The following table gives calculated distance to the site's neighbours, change in volume per atom and maximum gap near the Fermi level for 17 point defects in crystals that contain selenium. The calculations used PBE+D3(BJ) as implemented in GPAW 26.7.0.

```
crystal     crystal structure                                                              defect  mean distance to neighbours (Å)  change in volume (%)  max. gap near the Fermi level (eV)
SbSeI                    Pnma                                                            12.5% Mg                           2.7679                 -0.41                                 1.4
W2SeS3                    R3m                                          Sb-doped, cell of 24 atoms                           2.7360                  1.69                                 0.7
As2Se3                   C2/m                                           S-doped, cell of 30 atoms                           2.5066                 -0.63                                 0.6
WSeS                   P6_3mc                                          Re-doped, cell of 24 atoms                           2.4666                 -1.05                                 0.6
Al2Se2BrCl               Pmm2                   6.25% Sb, −1.2% biaxial strain in the (001) plane                           2.6797                  0.96                                 0.5
Mo2Se3S                  P3m1                                          Br-doped, cell of 24 atoms                           2.6211                  1.29                                 0.5
WMoSe4                  P-3m1                                           V-doped, cell of 36 atoms                           2.4791                 -0.57                                 0.5
Ga2TeSe                   R3m                    14.3% Cl, −1% biaxial strain in the (0001) plane                           2.6022                 -0.17                                 0.5
W2Mo2SeS7                P3m1                                                             16.7% V                           2.4027                 -0.60                                 0.4
W2Se3S                   P3m1                                           P-doped, cell of 24 atoms                           2.4215                 -0.68                                 0.4
MoSe2                P6_3/mmc                     6.25% P, −3% biaxial strain in the (0001) plane                           2.3913                 -1.83                                 0.4
Ga2InSe3                 P3m1                                           I-doped, cell of 36 atoms                           2.8351                  1.83                                 0.4
GaSe                    P-6m2  Si-doped, +1% biaxial strain in the (0001) plane, cell of 32 atoms                           2.4011                 -0.63                                 0.4
MoSeS                      Cm                                                            12.5% Br                           2.6415                  1.15                                 0.3
WSe2                 P6_3/mmc                      25% Br, +1% biaxial strain in the (0001) plane                           2.7120                  3.05                                 0.3
Sn2Se3S                  P3m1                                           N-doped, cell of 24 atoms                           2.2089                 -4.32                                 0.3
Al4TeSeS2                P3m1                                                              25% Zn                           2.3350                 -1.22                                 0.2
```

Crystals with a larger change in volume per atom generally have a larger distance to the site's neighbours as well. One departure from the trend concerns Br-doped Mo2Se3S and SbSeI with 12.5% Mg. The change in volume per atom is 1.29 % for Br-doped Mo2Se3S and -0.41 % for SbSeI with 12.5% Mg, while the distance to the site's neighbours is 2.6211 Å and 2.7679 Å respectively, so the distance to the site's neighbours of Br-doped Mo2Se3S is smaller.